Computed Young's modulus, transverse speed of sound and bulk modulus across crystals of space group P3m1

The table below lists the Young's modulus, transverse speed of sound and bulk modulus of 17 crystals of space group P3m1, all calculated with SevenNet-l3i5 in SevenNet 0.13.0.

```
crystal      Young's modulus (GPa)  transverse speed of sound (km/s)  bulk modulus (GPa)
Mg4Hg2TeSe5                     38                             1.720               40.90
Mg2Hg2SeS3                      43                             1.780               48.13
CoNiCuIr                       161                             2.163              200.16
TaWC                           209                             2.247              220.26
In2TlP3                         79                             2.417               50.48
NbWC                           195                             2.484              211.46
HfMoC                          217                             2.713              213.63
VWC                            241                             2.798              259.69
LuScAl2O6                      121                             3.049               83.86
Al2Ga4P3N3                     106                             3.138               95.88
MgZnO2                         115                             3.231              120.04
ZrHfCN                         309                             3.514              237.18
HfTiCN                         320                             3.648              247.59
VWCN                           415                             3.822              308.36
Al8AsP7                        103                             3.989               83.43
NbCrSi3C5                      188                             4.095              178.46
Y2Sc3InN6                      262                             4.361              177.76
```

On the whole, Young's modulus and bulk modulus rise together here: a higher Young's modulus usually comes with a higher bulk modulus. One exception is Y2Sc3InN6. Its Young's modulus is higher than that of TaWC (262 GPa against 209 GPa), yet its bulk modulus is lower (177.76 GPa against 220.26 GPa). Of the crystals in the table, 8 contain carbon. Their mean bulk modulus is 234.58 GPa, while the rest average 100.07 GPa.